**Computed work function and mean nearest-neighbour distance of films with (10-10) faces**

For 10 films with (10-10) faces, we calculated the work function and mean nearest-neighbour distance with r2SCAN+D3(BJ)-ATM, using the unnamed code. The results are collected in the table.

| crystal | crystal structure | film | work function (eV) | mean nearest-neighbour distance (Å) |
|---|---|---|---|---|
| MgAl2In3(10-10) | – | 10 Å, Al at the surface | 3.966 | 2.7944 |
| NbS(10-10) | NiAs type | 16.9 Å | 4.070 | 2.4573 |
| MgIn5(10-10) | – | 10 Å, In at the surface | 4.120 | 3.1036 |
| CuPd3Sn4(10-10) | P-3m1 | 7.1 Å | 4.230 | 2.6175 |
| Al3Pt2(10-10) | P-3m1 | 10.9 Å | 4.769 | 2.4736 |
| MoN(10-10) | P6_3/mmc | 7.4 Å | 4.770 | 2.1106 |
| Pd3PtTe4(10-10) | – | 7 Å, Te at the surface | 4.803 | 2.7160 |
| Ru2B3(10-10) | P6_3/mmc | 10.0 Å | 5.010 | 2.0062 |
| Ir3W(10-10) | P6_3/mmc | 19.0 Å | 5.079 | 2.6854 |
| Pd3PtTe2Se2(10-10) | – | 7 Å, Se at the surface | 5.345 | 2.6715 |

For these crystals, knowing the work function tells you little about the mean nearest-neighbour distance. Averaged over the 3 crystals that contain platinum, the work function comes to 4.972 eV. The other crystals average 4.464 eV.